Listed below are the minimum optical phonon frequency, lattice parameter a, longitudinal speed of sound and transverse speed of sound of 6 crystals of space group R-3m that contain iridium, as calculated with PET-OMAD-S in UPET.

```
crystal  min. optical phonon at Γ (cm⁻¹)  a (Å)  longitudinal speed of sound (km/s)  transverse speed of sound (km/s)
CdIr4                               64.2  2.746                                 4.8                             2.587
IrPb                               101.0  3.278                                 3.2                             1.177
Ir                                 111.2  2.709                                 5.3                             3.025
PdIrO2                             123.2  3.135                                 4.9                             2.115
CuIr                               131.8  2.658                                 5.0                             2.600
Al4CuIr                             96.2  4.094                                 5.2                             2.630
```

In most cases, the crystal with the higher transverse speed of sound also has the higher longitudinal speed of sound. An exception: CdIr4 has a transverse speed of sound of 2.587 km/s and PdIrO2 one of 2.115 km/s, so the transverse speed of sound of CdIr4 is higher. Even so, the longitudinal speed of sound of CdIr4 (4.8 km/s) is lower than that of PdIrO2 (4.9 km/s). Of all crystals here, IrPb comes out with the lowest transverse speed of sound, 1.177 km/s. At the other end is Ir, with 3.025 km/s.